The following table covers 11 point defects in crystals that contain titanium. Their density of states near the Fermi level, distance to the site's neighbours and change in volume per atom are not measured values but results of PBE calculations that I carried out with VASP 6.6.1.

| crystal | crystal structure | defect | DOS within 0.4 eV of the Fermi level (states/eV per atom) | mean distance to neighbours (Å) | change in volume (%) |
|---|---|---|---|---|---|
| Ti4Al11Ni | P4mm | 4.55% Si | 0.513 | 2.794 | -0.71 |
| TiNbSi2 | Immm | Mo-doped, cell of 32 atoms | 0.525 | 2.782 | -0.67 |
| HfTiC2 | R-3m | O-doped, cell of 28 atoms | 0.172 | 2.313 | 0.02 |
| TiMoN2 | P-6m2 | 25% C, +0.8% biaxial strain in the (0001) plane | 0.457 | 2.170 | 0.30 |
| Ti2Al3Ru3 | P-4m2 | Pd-doped, cell of 32 atoms | 0.649 | 2.817 | 0.55 |
| Ti3WC4 | R-3m | 6.25% B | 0.287 | 2.203 | 0.66 |
| Hf2Ti2NbC5 | R3m | 6.67% B | 0.242 | 2.292 | 0.68 |
| Ti3VSi2Ge2 | Pmmm | 25% Al, −1.6% biaxial strain in the (001) plane | 0.709 | 2.788 | 0.80 |
| TiMo3N4 | P-6m2 | S-doped, +1.5% biaxial strain in the (0001) plane, cell of 32 atoms | 0.498 | 2.338 | 1.36 |
| Ti2NiPtSi4 | Pm | 12.5% Bi | 0.636 | 2.870 | 7.02 |
| ZrHfTi2Si4 | Pm | 25% In | 0.513 | 2.824 | 8.89 |

Where one crystal has a larger distance to the site's neighbours than another, its density of states near the Fermi level is in most cases higher too. The tendency does not hold for O-doped HfTiC2 and TiMoN2 with 25% C. The distance to the site's neighbours is 2.313 Å for O-doped HfTiC2 and 2.170 Å for TiMoN2 with 25% C, so it is larger for O-doped HfTiC2, whereas the density of states near the Fermi level of O-doped HfTiC2 (0.172 states/eV per atom) is lower than that of TiMoN2 with 25% C (0.457 states/eV per atom). Another case I found runs against the trend as well. For ZrHfTi2Si4 with 25% In the distance to the site's neighbours is 2.824 Å and for Ti3VSi2Ge2 with 25% Al it is 2.788 Å, so ZrHfTi2Si4 with 25% In has the larger distance to the site's neighbours. Even so, the density of states near the Fermi level of ZrHfTi2Si4 with 25% In, 0.513 states/eV per atom, is lower than that of Ti3VSi2Ge2 with 25% Al, 0.709 states/eV per atom. The distance to the site's neighbours does not separate O-doped HfTiC2 and S-doped TiMo3N4 (2.313 Å against 2.338 Å), but the density of states near the Fermi level does, at 0.172 states/eV per atom and 0.498 states/eV per atom.